### Calculated band gaps of crystals that contain selenium

Using VASP 6.6.1 with LAK, I calculated the band gaps of 13 crystals that contain selenium, and these are the values. I used structures that had been relaxed beforehand with r2SCAN. The mean atomic mass is not a calculated result but follows from the formula.

| crystal | structure | mean atomic mass (u) | band gap (eV) |
|---|---|---|---|
| TiSn3Se8 | R-3m | 86.3 | 0.411 |
| SrSe | rock salt | 83.3 | 2.839 |
| Hg3Se2S | P3m1 | 132.0 | 0.000 |
| GeSnSe2 | Cm | 87.3 | 0.496 |
| ZrSe2 | P2_1/c | 83.1 | 0.806 |
| Mg8Te7Se | Pmm2 | 72.9 | 3.059 |
| SnSe2O6 | Pa-3 | 41.4 | 4.041 |
| Sn2Pb3Se5 | C2/m | 125.4 | 0.455 |
| Cd7Se3S4 | R3m | 82.3 | 1.401 |
| GaIn3Te2Se2 | F222 | 103.4 | 0.412 |
| Hg4PbSe2S3 | I4mm | 126.4 | 0.000 |
| BaSrH3Se6N | P-62c | 59.7 | 0.292 |
| Cd2Sn2TeSe2S | Pmm2 | 97.5 | 0.000 |

- The band gap and the mean atomic mass tend to run against each other: a larger band gap mostly comes with a lower mean atomic mass.
- One exception is SrSe: its band gap is larger than that of BaSrH3Se6N (2.839 eV against 0.292 eV), yet its mean atomic mass is higher (83.3 u against 59.7 u).
- Sn2Pb3Se5 and TiSn3Se8 are a further exception: Sn2Pb3Se5 has the larger band gap (0.455 eV against 0.411 eV), yet its mean atomic mass is higher than that of TiSn3Se8 (125.4 u against 86.3 u).

Calculations of this kind leave open whether all of these crystals can be made. Some have only been proposed on paper.